## Debye temperature, Poisson's ratio, shear modulus and elastic constant C33, computed for crystals of space group R-3m

So what's in the table: 11 crystals of space group R-3m, with Debye temperature, Poisson's ratio, shear modulus and elastic constant C33 for each, worked out using SevenNet-0+D3(BJ) in SevenNet 0.13.0.

```
crystal     elastic Debye temperature (K)  Poisson's ratio  shear modulus (GPa)  C33 (GPa)
ScAl6InN8                             833             0.24                  137     527.31
Sc4AlN5                               784             0.29                  117     419.07
Y4HfSi3O14                            625             0.30                  101     295.69
Y4Zr3HfO14                            530             0.29                   84     282.71
Y6ScInN8                              512             0.28                   83     271.25
Y4HfGe3O14                            558             0.29                   92     269.39
Cs2CdTe2O6                            212             0.33                   16      65.29
RbKSn2O3                              226             0.21                   16      34.76
Cs2CdS2O6                             172             0.38                    8      33.69
KNa4AgSb2                             134             0.39                    5      27.60
KNa4AuSb2                             130             0.38                    6      26.33
```

ScAl6InN8 has the highest elastic constant C33 here, 527.31 GPa. At the other end is KNa4AuSb2, with 26.33 GPa. In most cases, a crystal with a higher elastic constant C33 also has a higher Debye temperature. One exception is Y4Zr3HfO14 against Y4HfGe3O14: Y4Zr3HfO14 has the higher elastic constant C33 (282.71 GPa versus 269.39 GPa), but its Debye temperature is lower, 530 K versus 558 K.